## Crystals with the Heusler structure: Fermi velocity, elastic constant C12 and volume per atom

This table contains Fermi velocity, elastic constant C12 and volume per atom of 13 crystals with the Heusler structure. The values come from PBE calculations run in Quantum ESPRESSO.

```
crystal  mean Fermi velocity (×10⁵ m/s)  C12 (GPa)  volume per atom (Å³)
MgCdAg2                           13.66         68                18.894
LiIn2Pd                           10.46         61                18.256
LiIn2Pt                           10.68         75                18.078
LiIn2Ir                            8.79         93                17.381
LiIn2Rh                            8.77         80                17.308
LiIn2Ru                            6.33         82                17.293
Ta2OsW                             4.59        165                16.514
Ta2OsMo                            5.23        151                16.404
Ta2VOs                             4.50        169                15.866
ZrCu2Au                            4.58        138                15.607
TiNbRu2                            3.26        190                15.339
TiTaRu2                            3.35        197                15.332
TiBeCo2                            3.15        126                10.883
```

The elastic constant C12 ranges from 61 GPa for LiIn2Pd to 197 GPa for TiTaRu2. Where the Fermi velocity is higher, the elastic constant C12 is usually lower. Compared with TiBeCo2, Ta2OsW has a higher Fermi velocity (4.59 ×10⁵ m/s against 3.15 ×10⁵ m/s) but a higher elastic constant C12 (165 GPa against 126 GPa), contrary to the tendency. Mean elastic constant C12: 78 GPa for the 5 crystals that contain indium, 150 GPa for the remaining ones.

Known tendency of PBE: slightly large volumes, hence slightly low densities.